Here we compare 13 point defects in crystals that contain oxygen. For each one the table gives the distance to the site's neighbours and change in volume per atom. The values come from PET-OMAD-S calculations in UPET.

```
crystal   crystal structure                                           defect  mean distance to neighbours (Å)  change in volume (%)
ZnCdC2O6                R-3                                           25% Ga                           1.7642                  4.92
LiNbO3                  R3c                                         7.14% Cu                           2.3620                  0.29
BaTiO3                  R3m                       Cs-doped, cell of 35 atoms                           2.9089                  1.25
BaMoO3     cubic perovskite                        K-doped, cell of 40 atoms                           2.8342                 −0.88
ScAlCO                 R-3m                       As-doped, cell of 32 atoms                           2.2904                  3.97
ZnO             zinc blende                                          12.5% H                           1.9682                 −0.27
BaBiO3                 C2/m                                          8.33% C                           2.2250                  0.35
SrYCoO4                I4mm                       Ba-doped, cell of 35 atoms                           2.6753                  1.40
GeO2               P4_2/mnm                       Hf-doped, cell of 24 atoms                           2.0287                  4.28
WO2                  rutile                                          12.5% N                           1.9409                  0.96
HfO2               P4_2/nmc  12.5% Si, +3% biaxial strain in the (001) plane                           1.7020                 −3.43
WMoO6                  P4cc                       Nb-doped, cell of 32 atoms                           1.9236                  1.56
Ba3Nb2O8               R-3m                                          12.5% S                           2.3070                  9.63
```

At the top of the distance to the site's neighbours scale stands Cs-doped BaTiO3, with 2.9089 Å. At the bottom stands HfO2 with 12.5% Si, with 1.7020 Å. In this table the change in volume per atom and the distance to the site's neighbours show no clear relation. The 4 crystals that contain barium have a mean distance to the site's neighbours of 2.5688 Å. The others have a mean of 2.0728 Å.